## A computational survey of minimum direct gaps in crystals of space group Imm2

Calculated values of the minimum direct gaps are presented for 14 crystals of space group Imm2. The calculations were carried out with VASP 6.6.1 at the HSE06 level. The calculations employ structures relaxed in advance with r2SCAN. Unlike the other columns, the mean atomic mass is determined by the formula and not by calculation.

```
crystal,minimum direct gap (eV),mean atomic mass (u)
LuYAl2O6,6.22,41.4
YScAl2O6,5.63,28.4
P3N5,4.85,20.4
Al2Ga3N5,3.81,33.3
BaSrTi2O6,3.44,41.7
AlGaInP3,2.32,50.7
Al3AsP2,2.30,36.3
Al2InAsP2,1.89,50.9
Ga2BAs2P,1.37,55.2
B3SbAsP,1.23,43.3
B5SbAs2P2,1.13,38.8
In3AsP2,1.01,80.2
ZnHg2Te3,0.50,141.6
GaIn2Sb3,0.41,110.8
```

- On the whole, the data show an inverse tendency, with a smaller minimum direct gap mostly found alongside a higher mean atomic mass.
- One exception is AlGaInP3 relative to B5SbAs2P2. The mean atomic mass is 50.7 u for AlGaInP3 and 38.8 u for B5SbAs2P2, but the minimum direct gap of AlGaInP3, 2.32 eV, is larger than the 1.13 eV of B5SbAs2P2.
- LuYAl2O6 and BaSrTi2O6 have nearly the same mean atomic mass (41.4 u and 41.7 u) but clearly different values of the minimum direct gap (6.22 eV and 3.44 eV).